Each row gives the elastic constant C33, Poisson's ratio and elastic constant C12 of one of 12 crystals that contain hafnium, as calculated with MACE-MPA-0 in MACE.

| crystal | structure | C33 (GPa) | Poisson's ratio | C12 (GPa) |
|---|---|---|---|---|
| HfTiC2 | P4/nmm | 545.0 | 0.192 | 133 |
| MgHfAl2O6 | P4/mmm | 376.9 | 0.251 | 119 |
| ZrHfC2 | P4/mmm | 544.1 | 0.216 | 152 |
| Sr3Hf2NbO9 | P4/mmm | 334.1 | 0.271 | 76 |
| HfTaC2 | P4/nmm | 690.2 | 0.219 | 210 |
| Hf5P4C | R-3m | 190.4 | 0.254 | 77 |
| Ba2SrHf3O9 | P-3m1 | 278.8 | 0.249 | 94 |
| Hf3Ge3N8 | P-6 | 199.8 | 0.388 | 89 |
| Hf3Nb2MoN6 | P-3m1 | 322.7 | 0.339 | 201 |
| La4ZrHf2O12 | R-3 | 161.7 | 0.287 | 132 |
| Hf4WC5 | R-3m | 569.0 | 0.233 | 170 |
| ZrHf5N6 | P4/mmm | 505.9 | 0.301 | 227 |

Where the elastic constant C33 is higher, the Poisson's ratio is mostly lower. ZrHf5N6 goes against this: its elastic constant C33 is higher than that of Ba2SrHf3O9 (505.9 GPa against 278.8 GPa), yet its Poisson's ratio is higher (0.301 against 0.249). Likewise, Hf3Nb2MoN6 and Hf5P4C do not follow the trend. Of the two, Hf3Nb2MoN6 has the higher elastic constant C33 (322.7 GPa against 190.4 GPa), while its Poisson's ratio, 0.339, is higher than the 0.254 of Hf5P4C. The highest Poisson's ratio in the table belongs to Hf3Ge3N8 (0.388), the lowest to HfTiC2 (0.192). For the 3 crystals that contain nitrogen, the mean Poisson's ratio is 0.343, against 0.241 for the others.